Calculations with PBEsol in the unnamed code gave the work function, mean nearest-neighbour distance and density of states near the Fermi level of 12 films that contain cobalt, which the table reports.

| crystal | crystal structure | film | work function (eV) | mean nearest-neighbour distance (Å) | DOS within 0.2 eV of the Fermi level (states/eV per atom) |
|---|---|---|---|---|---|
| CoCuGe2(100) | Pmn2_1 | 3.5 Å | 4.709 | 2.345 | 1.0 |
| MnFe2Co(110) | P4mm | 3.9 Å | 4.705 | 2.354 | 1.2 |
| Co4SiGe3(010) | Cm | 5.5 Å | 4.816 | 2.286 | 1.0 |
| AlCo(001) | – | 12 Å, Al at the surface | 4.446 | 2.445 | 0.9 |
| CoCu(11-20) | WC type | 3.7 Å | 4.612 | 2.313 | 1.0 |
| Al2CoRu(110) | P4/mmm | 6.2 Å | 4.890 | 2.473 | 1.1 |
| CoNi2RuSi2Ge2(001) | – | 9 Å, Ru at the surface | 4.503 | 2.351 | 0.4 |
| CoNiRu2(110) | Pmmm | 8.4 Å | 5.238 | 2.481 | 1.4 |
| Al6In4Co5Cu5(110) | – | 10 Å, In at the surface | 4.279 | 2.452 | 0.5 |
| CoNiPd(11-20) | P3m1 | 7.8 Å | 4.637 | 2.398 | 1.2 |
| CoNiRu(001) | P2_1/m | 12.3 Å | 5.367 | 2.472 | 1.6 |
| CoMo(101) | P4/mmm | 4.3 Å | 4.947 | 2.434 | 1.3 |

As a tendency, the crystals with the larger work functions also have the higher densities of states near the Fermi level. The tendency does not hold for Co4SiGe3(010) compared with CoNiPd(11-20). Although the work function of Co4SiGe3(010) is larger, at 4.816 eV against 4.637 eV, its density of states near the Fermi level of 1.0 states/eV per atom is lower than the 1.2 states/eV per atom of CoNiPd(11-20). For the 3 crystals that contain germanium, the mean density of states near the Fermi level is 0.8 states/eV per atom. The remaining entries average 1.1 states/eV per atom.